Calculated values for crystals of space group Cmc2_1, minimum optical phonon frequency and mean nearest-neighbour distance

The following table gives calculated minimum optical phonon frequency and mean nearest-neighbour distance for 8 crystals of space group Cmc2_1. The calculations used LDA and were carried out in CP2K 2026.2.

```json
[
  {"crystal": "In2Te3", "min. optical phonon at Γ (cm⁻¹)": 25.19, "mean nearest-neighbour distance (Å)": 2.802},
  {"crystal": "GaInSeS2", "min. optical phonon at Γ (cm⁻¹)": 36.34, "mean nearest-neighbour distance (Å)": 2.345},
  {"crystal": "Si5Sn", "min. optical phonon at Γ (cm⁻¹)": 37.38, "mean nearest-neighbour distance (Å)": 2.361},
  {"crystal": "In2S3", "min. optical phonon at Γ (cm⁻¹)": 39.53, "mean nearest-neighbour distance (Å)": 2.469},
  {"crystal": "GaInS3", "min. optical phonon at Γ (cm⁻¹)": 42.71, "mean nearest-neighbour distance (Å)": 2.319},
  {"crystal": "Ti2N2O", "min. optical phonon at Γ (cm⁻¹)": 85.38, "mean nearest-neighbour distance (Å)": 1.827},
  {"crystal": "Si2N2O", "min. optical phonon at Γ (cm⁻¹)": 192.80, "mean nearest-neighbour distance (Å)": 1.657},
  {"crystal": "MoP2", "min. optical phonon at Γ (cm⁻¹)": 221.50, "mean nearest-neighbour distance (Å)": 2.254}
]
```

In most rows, a higher minimum optical phonon frequency is paired with a smaller mean nearest-neighbour distance. Treat this as a tendency, not a rule. When In2S3 and GaInSeS2 are compared, the tendency is reversed: In2S3 has the higher minimum optical phonon frequency, 39.53 cm⁻¹ against 36.34 cm⁻¹, yet its mean nearest-neighbour distance is larger, 2.469 Å against 2.345 Å.